### Table of calculated ionisation energy, band gap and electron affinity for films with (001) faces

The following table contains 10 films with (001) faces. For each, the ionisation energy, band gap and electron affinity were computed with TPSS in VASP 6.6.1. All calculations were performed on structures that had been relaxed beforehand with PBEsol.

\begin{tabular}{lrrrrr}
\hline
crystal & crystal structure & film & ionisation energy (eV) & band gap (eV) & electron affinity (eV) \\
\hline
LuN(001) & rock salt & 7.0 Å & 3.159 & 0.333 & 2.83 \\
BaSe(001) & rock salt & 9.9 Å & 4.199 & 1.955 & 2.24 \\
PbS(001) & rock salt & 14.8 Å & 4.218 & 0.781 & 3.44 \\
Si(001) & C2/m & 20.4 Å, H-capped & 4.724 & 0.678 & 4.05 \\
BiS2(001) & C2/m & 4.4 Å & 5.557 & 1.657 & 3.90 \\
GaInO3(001) & C2/m & 11.8 Å & 6.533 & 0.753 & 5.78 \\
TiO2(001) & Pnma & 13.5 Å & 6.594 & 2.783 & 3.81 \\
TiGeO4(001) & P2\_1/c & 7.4 Å & 6.626 & 2.053 & 4.57 \\
TaInO4(001) & P2/c & 10.3 Å & 6.727 & 2.963 & 3.76 \\
HfO2(001) & P2\_1/c & 5.2 Å & 7.129 & 4.602 & 2.53 \\
\hline
\end{tabular}

In general, the ionisation energy is higher where the band gap is larger, with some exceptions. One departure from the trend concerns BaSe(001) and GaInO3(001). With a band gap of 1.955 eV, BaSe(001) lies above GaInO3(001) at 0.753 eV, but its ionisation energy, 4.199 eV, is lower than that of GaInO3(001), 6.533 eV. Dividing the table into the 5 crystals that contain oxygen and the remainder gives mean band gaps of 2.631 eV and 1.081 eV, respectively. No crystal in the table exceeds the band gap of HfO2(001), which is 4.602 eV, and none falls below that of LuN(001), which is 0.333 eV.